### Computed mean nearest-neighbour distance and minimum optical phonon frequency for crystals of space group Pna2_1

This table covers 8 crystals of space group Pna2_1. Its columns give the mean nearest-neighbour distance and minimum optical phonon frequency, computed with MACE-MPA-0 using MACE.

| crystal | mean nearest-neighbour distance (Å) | min. optical phonon at Γ (cm⁻¹) |
|---|---|---|
| ZnHgSe2 | 2.54 | 27 |
| LiInS2 | 2.47 | 55 |
| MgSiAs2 | 2.44 | 61 |
| ZnP2 | 2.25 | 76 |
| WMoC | 2.11 | 86 |
| CrInO3 | 2.05 | 85 |
| TiZnO3 | 1.91 | 78 |
| SiO2 | 1.62 | 96 |

In the table, SiO2 has the highest minimum optical phonon frequency. That value is 96 cm⁻¹. At the other end sits ZnHgSe2, with 27 cm⁻¹. Put the mean nearest-neighbour distance next to the minimum optical phonon frequency. Where the mean nearest-neighbour distance is larger, the minimum optical phonon frequency is mostly lower. Not every pair follows this. For WMoC, the mean nearest-neighbour distance is 2.11 Å, above the 1.91 Å of TiZnO3. But the minimum optical phonon frequency of WMoC is 86 cm⁻¹, which is higher than the 78 cm⁻¹ of TiZnO3. 3 of the crystals contain oxygen. Their average minimum optical phonon frequency comes to 86 cm⁻¹. The other crystals average 61 cm⁻¹.